Using SevenNet with SevenNet-l3i5, the Young's modulus and elastic constant C13 of 18 crystals that contain zinc were calculated, and they are listed in the following table.

<table>
<tr><th>crystal</th><th>Young's modulus (GPa)</th><th>C13 (GPa)</th></tr>
<tr><td>Sc2ZnGeN4 (P-6m2)</td><td>105.21</td><td>121.08</td></tr>
<tr><td>Mg2ZnCdO4 (P4/mmm)</td><td>178.62</td><td>117.57</td></tr>
<tr><td>Mg2ZnCdO4 (P4mm)</td><td>125.10</td><td>116.53</td></tr>
<tr><td>ZnCr4SnC2 (P-6m2)</td><td>143.49</td><td>106.25</td></tr>
<tr><td>Sc2ZnPbO6 (P-6m2)</td><td>66.54</td><td>101.22</td></tr>
<tr><td>ZnCdO2 (P3m1)</td><td>71.73</td><td>90.72</td></tr>
<tr><td>ZnCdGeSnO6 (R3)</td><td>110.17</td><td>83.46</td></tr>
<tr><td>Mg2Zn3O5 (R3m)</td><td>113.21</td><td>79.38</td></tr>
<tr><td>Mg2Zn2CdO5 (R3m)</td><td>93.90</td><td>77.13</td></tr>
<tr><td>MgZnO2 (R3m)</td><td>114.02</td><td>74.79</td></tr>
<tr><td>MgZnF4 (P-42_1m)</td><td>107.49</td><td>69.16</td></tr>
<tr><td>Lu4Zn2CuIr (R-3m)</td><td>68.57</td><td>66.64</td></tr>
<tr><td>CaZnO2 (R3m)</td><td>55.91</td><td>60.85</td></tr>
<tr><td>Na2VZnO4 (P-6m2)</td><td>37.92</td><td>44.03</td></tr>
<tr><td>Mg2Zn2SeS3 (P3m1)</td><td>54.86</td><td>39.41</td></tr>
<tr><td>Zn3Si2GeP6 (P31m)</td><td>66.02</td><td>37.52</td></tr>
<tr><td>Zn2Hg3Se2S3 (R3m)</td><td>43.63</td><td>36.62</td></tr>
<tr><td>Li2Zn2AgAu (P-6m2)</td><td>33.75</td><td>34.86</td></tr>
</table>

The elastic constant C13 and the Young's modulus tend to rise together: a higher elastic constant C13 usually goes with a higher Young's modulus. Sc2ZnPbO6 goes against this tendency: its elastic constant C13 is higher than that of MgZnO2 (101.22 GPa against 74.79 GPa), yet its Young's modulus is lower (66.54 GPa against 114.02 GPa). For the 7 crystals that contain magnesium, the mean Young's modulus comes to 112.46 GPa. The remaining crystals have a mean of 72.99 GPa.